# Overview of the calculated maximum atomic spin moment and volume per atom of crystals of space group Pmn2_1

The maximum atomic spin moment and volume per atom reported here for 10 crystals of space group Pmn2_1 are calculated values. They were obtained with VASP 6.6.1, using PBE+U.

<table>
<tr><th>crystal</th><th>max. spin moment of an atom (μB)</th><th>volume per atom (Å³)</th></tr>
<tr><td>LiVCrO5</td><td>2.0</td><td>12.51</td></tr>
<tr><td>KV4O9</td><td>1.1</td><td>12.64</td></tr>
<tr><td>Na3Li2NiO4</td><td>2.0</td><td>12.27</td></tr>
<tr><td>CrTlF5</td><td>2.9</td><td>16.43</td></tr>
<tr><td>RbTaCr3O9</td><td>2.4</td><td>12.94</td></tr>
<tr><td>Li2CrGeO5</td><td>2.1</td><td>10.92</td></tr>
<tr><td>CsTaCr3O9</td><td>2.5</td><td>13.18</td></tr>
<tr><td>RbNbCr3O9</td><td>2.4</td><td>13.03</td></tr>
<tr><td>KTaCr3O9</td><td>2.4</td><td>12.80</td></tr>
<tr><td>BaV2FeO7</td><td>4.1</td><td>15.36</td></tr>
</table>

- The volume per atom ranges from 10.92 Å³ for Li2CrGeO5 to 16.43 Å³ for CrTlF5.
- The maximum atomic spin moments and volumes per atom in the table are broadly correlated: crystals with a larger maximum atomic spin moment mostly show a larger volume per atom.
- One deviation from the trend is found when Li2CrGeO5 is compared with KV4O9: with a larger maximum atomic spin moment (2.1 μB against 1.1 μB), Li2CrGeO5 nevertheless has a volume per atom that is smaller (10.92 Å³ against 12.64 Å³).
- When the crystals are divided according to whether they contain lithium, the mean volume per atom is 11.90 Å³ for the 3 that do and 13.77 Å³ for those that do not.
- A monotonic increase of the volume per atom is found down the group in the series KTaCr3O9 12.80 Å³, RbTaCr3O9 12.94 Å³, CsTaCr3O9 13.18 Å³.